### Data on band gaps for crystals of space group Cm

Using VASP with PBE0, we calculated the band gaps of 15 crystals of space group Cm, and the results are collected in the table. Relaxation of the structures had been done with r2SCAN ahead of these runs. Values of mean atomic mass follow from the formula alone.

```
crystal	mean atomic mass (u)	band gap (eV)
Al3BN4	18.5	5.621
Al3GaP4	34.3	2.964
HfTi2VO8	37.8	3.715
AlIn5N6	57.1	1.628
MnCdS2	57.9	3.353
HfSnO4	60.2	5.043
AlIn5P6	65.6	2.361
Al6Sb5As	70.5	2.201
Hf2Sn2SeS7	74.8	1.743
Al5Ga6InSb9As3	82.9	1.649
AlIn5As6	87.6	1.300
Ge3SnTe4	105.9	1.334
AlIn5Sb6	111.0	1.131
CdHgPbTe2Se	142.4	1.962
CdHg3Pb2Te4Se2	149.7	1.893
```

Across the table, band gap mostly falls as mean atomic mass increases, so a higher mean atomic mass tends to mean a smaller band gap. Al6Sb5As and AlIn5N6 run against this tendency: Al6Sb5As has the higher mean atomic mass of the two (70.5 u against 57.1 u), yet its band gap is larger (2.201 eV against 1.628 eV). Averaged over the 5 crystals that contain indium, the band gap is 1.614 eV. For the rest, it is 2.983 eV. In AlIn5N6 1.628 eV, AlIn5P6 2.361 eV, AlIn5As6 1.300 eV, AlIn5Sb6 1.131 eV, a single element moves down its group, and the band gap changes direction along the way.